We report the formation energy, Young's modulus and Poisson's ratio of 7 crystals of space group Cmmm. All values were obtained from PBEsol calculations performed with Quantum ESPRESSO.

```
crystal   formation energy (eV/atom)  Young's modulus (GPa)  Poisson's ratio
ZrSiO4                       -2.9523                  323.4           0.2808
GePbO4                       -1.2444                  149.4           0.3591
Na2YSe2F                     -1.8833                   63.5           0.2782
TaAl6W                       -0.2135                  241.7           0.2252
YAlIn2N4                     -0.6419                  260.9           0.2696
Na2YTe2F                     -1.6453                   51.7           0.2780
NbWMo2                       -0.0614                  305.0           0.3073
```

Of all entries, NbWMo2 shows the highest formation energy, -0.0614 eV/atom, whereas the formation energy of ZrSiO4, -2.9523 eV/atom, is the lowest. No consistent trend connects the Young's modulus with the formation energy in the present data.